**Crystals that contain boron: formation energy, effective electron mass and minimum direct gap**

The table below lists formation energy, effective electron mass and minimum direct gap for 11 crystals that contain boron. All values were calculated with r2SCAN in GPAW 26.7.0.

```
crystal           formation energy (eV/atom)  electron mass (mₑ)  minimum direct gap (eV)
B4SbAsP2 (Pmm2)                        -0.10                0.30                      0.9
InBN2 (P-4m2)                          -0.06                0.19                      1.1
Sc3InB2N6 (C2)                         -0.88                0.44                      1.2
Al2B3Sb5 (C2)                           0.19                0.30                      1.6
SnBN2Cl (I-4m2)                        -0.33                0.27                      1.9
SrAl2B2Se7 (R32)                       -0.75                0.79                      2.3
BP (wurtzite)                          -0.47                0.34                      2.9
HfBN2Cl (I-4m2)                        -1.35                1.35                      3.6
GaBN2 (P3m1)                           -0.50                0.35                      3.6
SnPbB2O6 (R-3)                         -2.15                0.51                      4.7
LuBO3 (R-3c)                           -3.32                0.47                      6.1
```

The largest effective electron mass belongs to HfBN2Cl, with 1.35 mₑ. The smallest belongs to InBN2, with 0.19 mₑ. Crystals with a higher formation energy mostly have a smaller effective electron mass. It is a tendency, not a strict rule. Compare SrAl2B2Se7 with LuBO3. SrAl2B2Se7 has the higher formation energy of the two, -0.75 eV/atom against -3.32 eV/atom. Its effective electron mass is still larger, 0.79 mₑ against 0.47 mₑ.